## Crystals of space group R-3m that contain nitrogen: formation energy, bulk modulus and c-axis lattice thermal conductivity at 300 K

The table below lists the formation energy, bulk modulus and c-axis lattice thermal conductivity at 300 K of 16 crystals of space group R-3m that contain nitrogen, which we calculate with PBEsol in VASP.

```
crystal    formation energy (eV/atom)  bulk modulus (GPa)  c-axis lattice thermal conductivity at 300 K (W/(m K))
CdCN2                           0.045                  98                                                    8.17
NaSbN2                         -0.011                 110                                                    4.97
MgSnN2                         -0.442                 170                                                   13.70
ScGaIn2N4                      -0.451                 196                                                    2.65
MgCN2                          -0.698                 104                                                   26.43
Zr3Ge3N8                       -0.714                 206                                                    6.99
Li4BrN                         -0.853                  40                                                    2.86
SrCN2                          -0.913                  63                                                   10.12
Sc2GaInN4                      -1.005                 206                                                    4.44
ScAl2InN4                      -1.084                 224                                                    6.74
ScAl2GaN4                      -1.214                 239                                                    6.73
Sr2IN                          -1.259                  47                                                    2.09
Sc2AlInN4                      -1.263                 213                                                    5.99
Y2ScInN4                       -1.404                 181                                                    5.76
YScAl2N4                       -1.506                 214                                                    7.40
Y2ScAlN4                       -1.669                 192                                                    5.67
```

At the top of the range for c-axis lattice thermal conductivity at 300 K stands MgCN2 with 26.43 W/(m K). At the bottom stands Sr2IN with 2.09 W/(m K). We find no clear link between c-axis lattice thermal conductivity at 300 K and formation energy in these data.